**Surface energy and mean nearest-neighbour distance of films with (001) faces**

What follows is a table of 9 films with (001) faces with their surface energy and mean nearest-neighbour distance. None of the values is measured. All were calculated at the PBEsol level using GPAW 26.7.0.

\begin{tabular}{lrrrr}
\hline
crystal & crystal structure & film & surface energy (J/m²) & mean nearest-neighbour distance (Å) \\
\hline
SnTe(001) & rock salt & 6.3 Å & 0.193 & 2.90 \\
Sn(001) & I4\_1/amd & 11.1 Å & 0.558 & 2.96 \\
AgAu4(001) & C2/m & 18.4 Å & 1.176 & 2.84 \\
RhAs2(001) & P2\_1/c & 8.4 Å & 1.195 & 2.38 \\
RuO2(001) & Pa-3 & 9.6 Å & 1.754 & 1.92 \\
RuGe(001) & P2\_13 & 7.2 Å & 1.937 & 2.47 \\
Al2Ru(001) & Fddd & 6.6 Å & 2.106 & 2.57 \\
HfTiO4(001) & P2\_1 & 10.1 Å & 2.596 & 1.97 \\
Ti2N(001) & rutile & 4.5 Å & 2.914 & 1.95 \\
\hline
\end{tabular}

The mean nearest-neighbour distance spans from 1.92 Å for RuO2(001) up to 2.96 Å for Sn(001). On the whole, crystals with a higher surface energy have a smaller mean nearest-neighbour distance, though there are exceptions. One exception is Al2Ru(001) compared with RhAs2(001). Although the surface energy of Al2Ru(001) is higher, at 2.106 J/m² against 1.195 J/m², its mean nearest-neighbour distance of 2.57 Å is larger than the 2.38 Å of RhAs2(001).